This table collects r2SCAN results for the minimum direct gap and lattice parameter a of 6 crystals of space group Pnnm that contain sulfur. I performed the calculations with the unnamed code.

```
crystal  minimum direct gap (eV)  a (Å)
GaS                          2.4  5.476
AlS                          2.2  5.537
InS                          2.1  4.707
FeS2                         1.7  4.431
Bi2SO2                       1.6  3.922
MgNb2S4                      1.1  5.803
```

Of all entries, MgNb2S4 has the largest lattice parameter a (5.803 Å) and Bi2SO2 the smallest (3.922 Å). In these data, knowing the minimum direct gap of a crystal says little about its lattice parameter a.